For 8 crystals of space group Ibam that contain sulfur, we report the band gaps as obtained from calculations with PBEsol, run in GPAW. The column with the mean atomic mass is taken from the formula of each crystal rather than from the calculations.

| crystal | mean atomic mass (u) | band gap (eV) |
|---|---|---|
| NaAg3S2 | 68 | 1.51 |
| Tl2Cu2SnS4 | 87 | 0.00 |
| InAg3S2 | 84 | 0.43 |
| K2MnS2 | 39 | 0.72 |
| Li3AuS2 | 47 | 1.87 |
| LiAg3S2 | 66 | 1.34 |
| CuAg3S2 | 75 | 0.70 |
| Cs2MnS2 | 77 | 0.97 |

A larger band gap mostly goes together with a lower mean atomic mass in this set, with some exceptions. An example that runs the other way is NaAg3S2, whose band gap of 1.51 eV is larger than the 0.72 eV of K2MnS2, while its mean atomic mass, 68 u, is higher than the 39 u found for K2MnS2. Of all entries, Li3AuS2 has the largest band gap, at 1.87 eV, while Tl2Cu2SnS4 has the smallest band gap, at 0.00 eV.